### Crystals that contain zirconium and their density, formation energy and volume per atom

Calculations with SevenNet at the SevenNet-0 level furnish the density, formation energy and volume per atom of the 14 crystals that contain zirconium collected in the following table. The mean atomic mass requires no calculation, being determined by the composition.

| crystal | density (g/cm³) | formation energy (eV/atom) | volume per atom (Å³) | mean atomic mass (u) |
|---|---|---|---|---|
| Zr4HfSe10 (I4/m) | 6.2 | −1.18 | 23.7 | 89 |
| ZrSiS4 (I4_1/amd) | 3.2 | −0.93 | 21.7 | 41 |
| La2ZrFeS6 (Fm-3m) | 5.0 | −1.38 | 20.6 | 62 |
| Zr3Au4 (R-3) | 12.6 | −0.53 | 20.0 | 152 |
| ZrTiSi4 (Amm2) | 4.4 | −0.61 | 15.7 | 42 |
| ZrHf3Pb4O12 (I4mm) | 9.3 | −2.57 | 14.7 | 82 |
| ZrMn2 (P6_3/mmc) | 7.7 | −0.20 | 14.5 | 67 |
| ZrHfCO (P4/mmm) | 10.0 | −1.68 | 12.3 | 74 |
| ZrZnO3 (R3c) | 5.6 | −2.53 | 12.1 | 41 |
| ZrTiO4 (Cmmm) | 4.7 | −3.16 | 12.0 | 34 |
| ZrO2 (Pca2_1) | 5.8 | −3.35 | 11.8 | 41 |
| ZrGeSn2O8 (Pmm2) | 6.3 | −1.90 | 11.5 | 44 |
| ZrTiSn2O8 (I-4) | 6.1 | −2.35 | 11.4 | 42 |
| Zr3HfO8 (C2/m) | 7.1 | −3.36 | 11.3 | 48 |

Taken as a whole, the table shows the volume per atom increasing with the formation energy, albeit not in every case. Compare ZrMn2 with Zr4HfSe10: the formation energy is higher for ZrMn2 (−0.20 eV/atom, against −1.18 eV/atom), whereas the volume per atom is smaller (14.5 Å³, against 23.7 Å³). No crystal in the table exceeds Zr4HfSe10 in volume per atom (23.7 Å³), and none falls below Zr3HfO8 (11.3 Å³). For the other crystals the mean volume per atom is 19.4 Å³, while for the 8 that contain oxygen it is 12.1 Å³.